## Volume per atom and effective hole mass across crystals that contain phosphorus

Using the unnamed code and PBE, the volume per atom and effective hole mass were calculated for 14 crystals that contain phosphorus, as listed in the table below.

```
crystal,structure,volume per atom (Å³),hole mass (mₑ)
Y3ZnTlP4,P-43m,30.34,0.83
Al3InSb2P2,R3m,26.69,0.20
Al2In2AsP3,Cm,24.18,0.20
AlGa3SbAsP2,Cm,23.62,0.15
Ga5InAs3P3,P31m,23.11,0.11
Al2GaIn2P5,R3m,23.01,0.24
AlGa4In3P8,Pm,22.84,0.19
ZnGeAsP,P-4,21.92,0.10
Ga5AsP4,R3m,21.41,0.18
GaAlP2,P3m1,20.89,0.32
GaAlP2,Cm,20.88,0.33
ZnSiP2,I-42d,19.34,0.27
Ga4P3N,P-4m2,18.28,0.17
Mg4Cu4AsP3,P-43m,17.03,0.17
```

The volume per atom ranges from 17.03 Å³ for Mg4Cu4AsP3 up to 30.34 Å³ for Y3ZnTlP4. The volume per atom does not follow the effective hole mass in any clear way here.

PBE usually gives volumes slightly larger than measured, and so densities slightly too low.